### Crystals of space group Cmmm: maximum zone-centre phonon frequencies without LO shift

This log entry collects the maximum zone-centre phonon frequencies without LO shift of 8 crystals of space group Cmmm, calculated at the PET-OMAD-S level in UPET 0.3.1. The mean atomic mass follows from the formula alone and is not an output of the runs.

```
crystal     max. phonon at Γ, no LO shift (cm⁻¹)  mean atomic mass (u)
Ga2HgAs2                                     147                    98
WMoO6                                        985                    47
TaAlO4                                       831                    45
WMoSe6                                       294                    94
TiTa2NbRu4                                   253                   113
WMoS6                                        499                    59
Al3Pd5                                       356                    77
NbBiO4                                       724                    61
```

Range of maximum zone-centre phonon frequency without LO shift: from 147 cm⁻¹ for Ga2HgAs2 up to 985 cm⁻¹ for WMoO6. On the whole, maximum zone-centre phonon frequency without LO shift and mean atomic mass move in opposite directions. Where the maximum zone-centre phonon frequency without LO shift is higher, the mean atomic mass is mostly lower.

An exception is WMoO6 against TaAlO4. Its maximum zone-centre phonon frequency without LO shift is higher (985 cm⁻¹ against 831 cm⁻¹), yet its mean atomic mass is higher (47 u against 45 u). Each step down the group reduces the maximum zone-centre phonon frequency without LO shift, as the series WMoO6 985 cm⁻¹, WMoS6 499 cm⁻¹, WMoSe6 294 cm⁻¹ shows. Mean maximum zone-centre phonon frequency without LO shift: 847 cm⁻¹ for the 3 crystals that contain oxygen, 310 cm⁻¹ for all others.